The table lists effective hole mass and effective electron mass for 12 crystals that contain bromine, calculated with PBE in PySCF. The geometries come from an earlier relaxation with PBEsol.

```json
[
  {"crystal": "RbBr2F (P4/mmm)", "hole mass (mₑ)": 1.70, "electron mass (mₑ)": 0.4},
  {"crystal": "InBr (Cmcm)", "hole mass (mₑ)": 0.25, "electron mass (mₑ)": 0.2},
  {"crystal": "CsGeBrCl2 (P4/mmm)", "hole mass (mₑ)": 0.05, "electron mass (mₑ)": 0.1},
  {"crystal": "In2IBr (Amm2)", "hole mass (mₑ)": 0.22, "electron mass (mₑ)": 0.2},
  {"crystal": "CsPbIBrCl (Pmmm)", "hole mass (mₑ)": 0.15, "electron mass (mₑ)": 0.2},
  {"crystal": "RbPbI2Br (P4/mmm)", "hole mass (mₑ)": 0.09, "electron mass (mₑ)": 0.1},
  {"crystal": "Cs2Pb2Br3Cl3 (R-3m)", "hole mass (mₑ)": 0.14, "electron mass (mₑ)": 0.2},
  {"crystal": "Cs2Pb2BrCl5 (Cmmm)", "hole mass (mₑ)": 0.18, "electron mass (mₑ)": 0.3},
  {"crystal": "In2IBr (C2/m)", "hole mass (mₑ)": 0.24, "electron mass (mₑ)": 0.2},
  {"crystal": "Tl3Br2Cl (P-6m2)", "hole mass (mₑ)": 0.34, "electron mass (mₑ)": 0.2},
  {"crystal": "Cs3I2Br (I4/mmm)", "hole mass (mₑ)": 1.14, "electron mass (mₑ)": 0.4},
  {"crystal": "CsPbBrCl2 (P4/mmm)", "hole mass (mₑ)": 0.15, "electron mass (mₑ)": 0.2}
]
```

As effective hole mass rises, effective electron mass mostly rises too. Tl3Br2Cl and Cs2Pb2BrCl5 break the pattern. The effective hole mass of Tl3Br2Cl is larger (0.34 mₑ against 0.18 mₑ), but its effective electron mass is smaller (0.2 mₑ against 0.3 mₑ). Mean effective hole mass: 0.17 mₑ for the 6 crystals that contain chlorine, 0.61 mₑ for the rest. Of all entries, RbBr2F has the largest effective hole mass (1.70 mₑ) and CsGeBrCl2 the smallest (0.05 mₑ).